### Computed gap between filled and empty levels and maximum atomic spin moment for a set of silver-doped crystals

Using VASP at the PBE level, the gap between filled and empty levels and maximum atomic spin moment were computed for 6 silver-doped crystals, and the table below reports them.

| crystal | crystal structure | defect | gap between filled and empty levels (eV) | max. spin moment of an atom (μB) |
|---|---|---|---|---|
| TiO2 | P4_2/mnm | Ag-doped, cell of 48 atoms | 0.113 | 0.31 |
| SiO2 | I-42d | Ag-doped, cell of 24 atoms | 0.428 | 0.81 |
| ZnGeN2 | R3m | Ag-doped, cell of 28 atoms | 0.000 | 0.16 |
| SrCu2O2 | I4_1/amd | Ag-doped, cell of 30 atoms | 0.000 | 0.09 |
| MgZn2CdO4 | Pm | Ag-doped, cell of 32 atoms | 0.057 | 0.28 |
| Si3GeO8 | C2/m | Ag-doped, cell of 36 atoms | 0.373 | 0.36 |

For most pairs of crystals in the table, the one whose gap between filled and empty levels is larger also has the larger maximum atomic spin moment.